Each row of the table is one of 6 sheets that contain tin, and the columns give the effective electron mass, effective hole mass and band gap. All values come from calculations with GLLB-SC, run in GPAW. Structural relaxation was done beforehand with PBEsol, and the values here were calculated on those structures.

| crystal | electron mass (mₑ) | hole mass (mₑ) | band gap (eV) |
|---|---|---|---|
| Sn3SO6 | 0.53 | 1.166 | 3.8 |
| Hf2SnS6 | 0.45 | 0.475 | 2.2 |
| ZrHfTiSnS8 | 0.44 | 0.404 | 1.6 |
| Hf2TiSnS8 | 0.39 | 0.399 | 1.5 |
| GeSnBi4Te8 | 0.12 | 0.575 | 1.2 |
| GeSnBi4Se8 | 0.14 | 0.583 | 1.0 |

Crystals with a larger band gap mostly have a larger effective electron mass as well, though not in every case. GeSnBi4Te8 and GeSnBi4Se8 go against this tendency. The band gap of GeSnBi4Te8 (1.2 eV) is larger than that of GeSnBi4Se8 (1.0 eV), yet its effective electron mass (0.12 mₑ) is smaller than the effective electron mass of GeSnBi4Se8 (0.14 mₑ). The band gap ranges from 1.0 eV for GeSnBi4Se8 to 3.8 eV for Sn3SO6.